**Gap between filled and empty levels and maximum atomic spin moment of point defects in crystals that contain magnesium**

Here we have 6 point defects in crystals that contain magnesium, and the table gives their gap between filled and empty levels and maximum atomic spin moment as we calculate them with r2SCAN0 in VASP. Before these calculations, we relax the crystal structures with a different method, r2SCAN.

\begin{tabular}{lrrrr}
\hline
crystal & crystal structure & defect & gap between filled and empty levels (eV) & max. spin moment of an atom (μB) \\
\hline
Mg2ZnO3 & P-3m1 & Zn vacancy, cell of 23 atoms & 0.000 & 0.3 \\
SrMg2Sb2 & P-3m1 & Al-doped, cell of 30 atoms & 0.351 & 0.1 \\
Mg2SiGeN4 & Pc & 12.5\% S & 1.302 & 0.1 \\
MgCdS2 & P3m1 & As-doped, cell of 36 atoms & 1.640 & 0.3 \\
MgZnO2 & P3m1 & Cu-doped, cell of 36 atoms & 4.439 & 0.8 \\
MgGeO3 & R-3 & Mn-doped, cell of 40 atoms & 5.186 & 4.6 \\
\hline
\end{tabular}

The table shows a clear tendency. Crystals whose gap between filled and empty levels is larger mostly have a maximum atomic spin moment that is larger too. One exception shows up with Mg2SiGeN4 with 12.5% S and the Zn vacancy in Mg2ZnO3: Mg2SiGeN4 with 12.5% S has the larger gap between filled and empty levels (1.302 eV against 0.000 eV), and still its maximum atomic spin moment is smaller, 0.1 μB against 0.3 μB. Of all these crystals, the Zn vacancy in Mg2ZnO3 shows the smallest gap between filled and empty levels at 0.000 eV, while Mn-doped MgGeO3 reaches 5.186 eV, the largest gap between filled and empty levels here. We get a mean gap between filled and empty levels of 3.208 eV for the 3 crystals that contain oxygen and 1.098 eV for all the others.